# Table of density, density of states near the Fermi level and volume per atom for crystals of two elements

For each of 7 crystals of two elements, the table gives the density, density of states near the Fermi level and volume per atom as calculated with PW91 in VASP.

```
crystal               density (g/cm³)  DOS within 0.2 eV of the Fermi level (states/eV per atom)  volume per atom (Å³)
ZnPt3 (Cu3Au type)              17.67                                                       0.99                 15.28
Mn3Ir (P6_3/mmc)                12.67                                                       1.10                 11.70
In2Pt (antifluorite)            10.36                                                       0.40                 22.70
AlNi (P2_13)                     5.75                                                       0.31                 12.38
Ti3Zn (Cu3Au type)               5.38                                                       1.14                 16.14
Sr2N (R-3m)                      3.51                                                       0.33                 29.86
NaO2 (rutile)                    2.23                                                       1.73                 13.62
```

No clear pattern links the density of states near the Fermi level to the volume per atom in these data. The values of density of states near the Fermi level span the interval between AlNi, with 0.31 states/eV per atom, and NaO2, with 1.73 states/eV per atom. Volumes from PW91 tend to be a little larger than measured, which makes the densities a little too low.